Using VASP at the r2SCAN+rVV10 level, I obtained the effective electron mass, effective hole mass and minimum direct gap for 10 crystals that contain hafnium, as tabulated below. For the crystal structures, I relied on a prior relaxation performed with r2SCAN.

| crystal | structure | electron mass (mₑ) | hole mass (mₑ) | minimum direct gap (eV) |
|---|---|---|---|---|
| Hf3GeO8 | Pmmm | 0.372 | 2.0 | 2.22 |
| ZrHfGe2O8 | Cm | 0.518 | 2.4 | 4.47 |
| NaHf2BiO6 | R3 | 0.572 | 2.8 | 3.73 |
| HfSnS4 | I-4 | 0.607 | 1.2 | 2.07 |
| HfSi2GeO8 | P3m1 | 0.662 | 2.0 | 4.64 |
| Hf2NiPtGe2 | P-4m2 | 0.666 | 0.4 | 0.74 |
| SrCaHf2O6 | I-42m | 0.792 | 1.1 | 4.79 |
| Zr2HfPb3Se9 | P3m1 | 0.814 | 0.6 | 0.62 |
| Zr3HfO8 | P1 | 1.951 | 1.9 | 4.58 |
| ZrHfTiO6 | P3m1 | 2.139 | 0.7 | 2.37 |

I find the largest effective electron mass for ZrHfTiO6 and the smallest for Hf3GeO8, at 2.139 mₑ and 0.372 mₑ respectively. A larger effective electron mass mostly goes along with a smaller effective hole mass in this set. An exception is found for Zr3HfO8 and Hf2NiPtGe2: the effective electron mass of Zr3HfO8 is larger (1.951 mₑ against 0.666 mₑ), yet its effective hole mass is larger (1.9 mₑ against 0.4 mₑ). I find another exception in NaHf2BiO6 and Hf3GeO8. With 0.572 mₑ against 0.372 mₑ, NaHf2BiO6 has the larger effective electron mass, but its effective hole mass is larger than that of Hf3GeO8, at 2.8 mₑ compared with 2.0 mₑ. The mean effective electron mass is 1.355 mₑ for the 4 crystals that contain zirconium and 0.612 mₑ for those that do not. Although the effective electron mass of HfSi2GeO8 (0.662 mₑ) is close to that of Hf2NiPtGe2 (0.666 mₑ), their effective hole masses differ markedly, at 2.0 mₑ and 0.4 mₑ.